Elastic constant C13, elastic constant C12, elastic constant C33 and mean nearest-neighbour distance for a set of crystals of four elements

The table below lists the elastic constant C13, elastic constant C12, elastic constant C33 and mean nearest-neighbour distance of 11 crystals of four elements, calculated with SevenNet-0+D3(BJ) in SevenNet.

| crystal | C13 (GPa) | C12 (GPa) | C33 (GPa) | mean nearest-neighbour distance (Å) |
|---|---|---|---|---|
| Sc4ZrTi2O12 (R-3) | 130.0 | 160.36 | 185.7 | 2.00 |
| LaLuY2O6 (P3m1) | 102.4 | 147.07 | 163.2 | 2.29 |
| Y2ScInN4 (R3m) | 100.9 | 118.86 | 266.1 | 2.34 |
| AlGaCu2O4 (P-3m1) | 108.8 | 88.36 | 540.6 | 1.89 |
| Mg2GaAgSe4 (I-42m) | 45.1 | 45.28 | 58.8 | 2.49 |
| ZnBeCdTe3 (P3m1) | 34.5 | 37.53 | 81.2 | 2.56 |
| BiSbTeSe2 (R-3m) | 33.3 | 34.41 | 52.6 | 2.90 |
| KLiTa2O6 (R3) | 53.8 | 25.74 | 221.5 | 2.02 |
| Ga2Tl2TeSe3 (P3m1) | 15.3 | 24.49 | 31.1 | 2.63 |
| RbKMnF4 (I4mm) | 23.4 | 18.98 | 72.8 | 2.28 |
| Al4TeSeS2 (P3m1) | 12.5 | 16.42 | 45.5 | 2.43 |

By and large, elastic constant C33 decreases as mean nearest-neighbour distance increases across these crystals. Against the tendency, Y2ScInN4 shows a larger mean nearest-neighbour distance than Sc4ZrTi2O12 (2.34 Å vs. 2.00 Å), while its elastic constant C33 is higher (266.1 GPa vs. 185.7 GPa). The largest mean nearest-neighbour distance in the table belongs to BiSbTeSe2 (2.90 Å), the smallest to AlGaCu2O4 (1.89 Å).